The table covers 20 films that contain tellurium. Each row gives ionisation energy, electron affinity and minimum direct gap as calculated with LDA, using GPAW. Before these calculations, r2SCAN serves to relax the crystal structures.

| crystal | crystal structure | film | ionisation energy (eV) | electron affinity (eV) | minimum direct gap (eV) |
|---|---|---|---|---|---|
| SrCaTe2(110) | P4/mmm | 9.7 Å | 4.756 | 2.98 | 1.772 |
| Zn3TeSeS(100) | Imm2 | 6.1 Å | 5.526 | 4.06 | 1.469 |
| MgZnTe2(11-20) | R3m | 4.4 Å | 5.890 | 3.17 | 2.722 |
| Cd2TeSe(100) | Pmn2_1 | 8.9 Å | 5.794 | 4.39 | 1.408 |
| ZnCdTe2(11-20) | P3m1 | 8.8 Å | 5.601 | 3.97 | 1.631 |
| Zn2TeSe(11-20) | P3m1 | 8.4 Å | 5.746 | 3.89 | 1.853 |
| Pb4Te2SeS(010) | C2/m | 8.8 Å | 4.772 | 3.74 | 1.098 |
| Pb3TeSe2(001) | Immm | 19.8 Å | 4.718 | 4.52 | 0.199 |
| SnPbTe2(110) | P4/mmm | 9.6 Å | 4.469 | 4.13 | 0.337 |
| MgZn2Te3(11-20) | P3m1 | 8.7 Å | 5.610 | 3.74 | 1.867 |
| PbTe(11-20) | NiAs type | 13.5 Å | 4.506 | 3.99 | 0.746 |
| Pb2TeSe(001) | C2/m | 14.5 Å | 4.221 | 3.66 | 0.561 |
| HgTe(110) | zinc blende | 6.9 Å | 5.136 | 4.46 | 0.678 |
| SnPbTeS(100) | Pmmn | 8.7 Å | 4.477 | 4.02 | 0.486 |
| CdPbTeS(11-20) | R3m | 8.4 Å | 5.123 | 4.04 | 1.542 |
| Cd2HgTe2Se(11-20) | P3m1 | 9.0 Å | 5.482 | 4.49 | 0.987 |
| BaTeO3(001) | P2_1/m | 13.5 Å | 5.365 | 2.69 | 2.835 |
| MgCd2Te2Se(11-20) | P3m1 | 4.5 Å | 5.891 | 3.71 | 2.183 |
| MgPbTeSe(11-20) | R3m | 4.3 Å | 5.394 | 3.58 | 2.079 |
| Cs2TeI6(111) | Fm-3m | 13.4 Å | 5.917 | 4.53 | 1.388 |

The electron affinity and the minimum direct gap mostly run against each other. A larger electron affinity usually comes with a smaller minimum direct gap. Against this tendency, CdPbTeS(11-20) has a larger electron affinity than Pb2TeSe(001) (4.04 eV against 3.66 eV) and yet a larger minimum direct gap (1.542 eV against 0.561 eV). SnPbTeS(100) has a minimum direct gap of 0.486 eV and CdPbTeS(11-20) one of 1.542 eV, although their electron affinity is almost the same (4.02 eV and 4.04 eV).